## Volume per atom, formation energy and minimum direct gap for a set of crystals that contain tin

In this exercise we work with 18 crystals that contain tin, whose volume per atom, formation energy and minimum direct gap were computed at the PBE level in the unnamed plane-wave code.

| crystal | structure | volume per atom (Å³) | formation energy (eV/atom) | minimum direct gap (eV) |
|---|---|---|---|---|
| Cs2SnI3Br3 | Fmm2 | 44.5 | -1.20 | 0.58 |
| K2SnBr6 | P2_1/c | 36.4 | -1.29 | 1.82 |
| K2SnBr6 | P4/mnc | 35.5 | -1.28 | 1.57 |
| ZnSn2Te2Se | P3m1 | 30.7 | -0.29 | 0.73 |
| SnS2 | Fd-3m | 24.5 | -0.38 | 1.26 |
| Si3Sn | R3m | 24.0 | 0.14 | 0.27 |
| BeCdSn2P4 | I-4 | 23.0 | -0.16 | 0.72 |
| Y2GeSnO7 | Cm | 15.3 | -2.51 | 3.38 |
| Sr2HfSnO6 | P4/mmm | 14.1 | -2.73 | 2.75 |
| SrSn2PbO6 | Fm-3m | 13.9 | -1.74 | 1.06 |
| SrSnO3 | cubic perovskite | 13.9 | -2.15 | 1.83 |
| SrTi2SnO6 | R32 | 12.2 | -2.67 | 1.39 |
| ZnSnO3 | R-3 | 11.9 | -1.48 | 1.41 |
| TiMn2SnO6 | R3 | 11.7 | -1.92 | 0.90 |
| ZrHf2SnO8 | I-42m | 11.6 | -2.92 | 3.74 |
| Zr2GeSnO8 | I-42m | 11.3 | -2.45 | 2.44 |
| HfAl2SnO6 | P4/mmm | 10.3 | -2.41 | 2.25 |
| GeSnC6 | P-42m | 9.6 | 1.20 | 0.92 |

Reading down the column, ZrHf2SnO8 has the largest minimum direct gap, 3.74 eV, and Si3Sn the smallest, 0.27 eV. Next, set formation energy against minimum direct gap. On the whole, the crystals with a higher formation energy are those with a smaller minimum direct gap. Against the tendency, K2SnBr6 (P4/mnc) combines a higher formation energy than TiMn2SnO6 (-1.28 eV/atom against -1.92 eV/atom) with a minimum direct gap that is larger (1.57 eV against 0.90 eV). SrSnO3 and SrTi2SnO6 do not follow the tendency either. Here SrSnO3 has the higher formation energy, at -2.15 eV/atom against -2.67 eV/atom for SrTi2SnO6, while its minimum direct gap is larger, with 1.83 eV against 1.39 eV. The 3 crystals that contain hafnium have a mean minimum direct gap of 2.91 eV. The others average 1.35 eV.